This table holds calculated outward shift of the neighbours and gap between filled and empty levels for 15 oxygen vacancies. The calculations used PBEsol as implemented in VASP 6.6.1.

\begin{tabular}{lrrrr}
\hline
crystal & crystal structure & defect & mean outward shift of neighbours (Å) & gap between filled and empty levels (eV) \\
\hline
HfTi2VO8 & P2/m & O vacancy (next to 2 Ti and 1 V), cell of 23 atoms & 0.21 & 0.00 \\
Cs6CuAuO2 & P-6m2 & O vacancy, cell of 29 atoms & 0.34 & 0.00 \\
GeSn3O8 & P2/m & O vacancy (site 1 of 4), cell of 23 atoms & -0.04 & 0.28 \\
MgZnO2 & P3m1 & O vacancy (site 2 of 6), cell of 35 atoms & 0.02 & 0.28 \\
Ga2CdO4 & spinel & O vacancy, cell of 27 atoms & -0.10 & 0.68 \\
ZnHgO2 & R3m & O vacancy (1-fold site), cell of 27 atoms & 0.38 & 0.83 \\
LaLuO3 & P-3m1 & O vacancy (12-fold site), cell of 29 atoms & 0.02 & 0.95 \\
HfO2 & P4\_2/mnm & O vacancy, cell of 23 atoms & -0.01 & 1.00 \\
NaLiY2O4 & P2\_1 & O vacancy (site 1 of 4), cell of 31 atoms & 0.11 & 1.34 \\
MgGeO3 & R32 & O vacancy (next to 2 Ge and 2 Mg), cell of 39 atoms & 0.00 & 1.47 \\
Ga3InO6 & Cm & O vacancy (site 4 of 6), cell of 29 atoms & -0.06 & 1.75 \\
Hf3SnO8 & Immm & O vacancy (site 1 of 3), cell of 23 atoms & -0.04 & 1.93 \\
TiSnPb2O6 & Amm2 & O vacancy (site 5 of 5), cell of 29 atoms & -0.34 & 1.98 \\
HfSi3O8 & C2/m & O vacancy (site 3 of 3), cell of 23 atoms & -0.20 & 2.82 \\
SiCO4 & P2\_1 & O vacancy (site 2 of 4), cell of 23 atoms & -0.29 & 5.40 \\
\hline
\end{tabular}

In most cases, the outward shift of the neighbours is smaller where the gap between filled and empty levels is larger. Compare the O vacancy in NaLiY2O4 and the O vacancy in GeSn3O8: gap between filled and empty levels 1.34 eV against 0.28 eV, outward shift of the neighbours 0.11 Å against -0.04 Å. Despite the larger gap between filled and empty levels, the O vacancy in NaLiY2O4 has the larger outward shift of the neighbours.